**Minimum direct gaps across a set of crystals of space group R3m**

For 11 crystals of space group R3m, the minimum direct gaps were calculated with HSE06 using the unnamed plane-wave code, and the results are collected in the following table. The crystal structures were not relaxed with the method used for the properties but, in a preceding step, with PBEsol. The mean atomic mass listed in the table is obtained from the formula, not from the calculations.

| crystal | minimum direct gap (eV) | mean atomic mass (u) |
|---|---|---|
| Mg5Zn3O8 | 4.242 | 27.9 |
| ZnSiN2 | 1.960 | 30.4 |
| MgAlInO4 | 4.500 | 32.9 |
| CuScO2 | 1.248 | 35.1 |
| Ga5AsP4 | 2.190 | 54.7 |
| Al5B2Sb2As5 | 1.510 | 55.3 |
| GaAlAs2 | 1.762 | 61.6 |
| Zn5Te2Se2S | 1.413 | 77.2 |
| Zn4HgTe2Se3 | 0.412 | 95.4 |
| MgPbTeSe | 1.486 | 109.5 |
| SnPb3Te2Se2 | 0.591 | 144.2 |

The minimum direct gap ranges from 0.412 eV for Zn4HgTe2Se3 to 4.500 eV for MgAlInO4. In these crystals, a larger minimum direct gap generally goes along with a lower mean atomic mass.

The trend does not hold for every pair. For GaAlAs2 the minimum direct gap is 1.762 eV, larger than the 1.248 eV of CuScO2, but the mean atomic mass of GaAlAs2 is 61.6 u, which is higher than the 35.1 u found for CuScO2. For Al5B2Sb2As5 and MgPbTeSe, the minimum direct gap takes almost the same value (1.510 eV and 1.486 eV), whereas the mean atomic mass clearly does not (55.3 u and 109.5 u). Separating the table into the 3 crystals that contain magnesium and the rest gives mean values of the minimum direct gap of 3.409 eV and 1.386 eV respectively.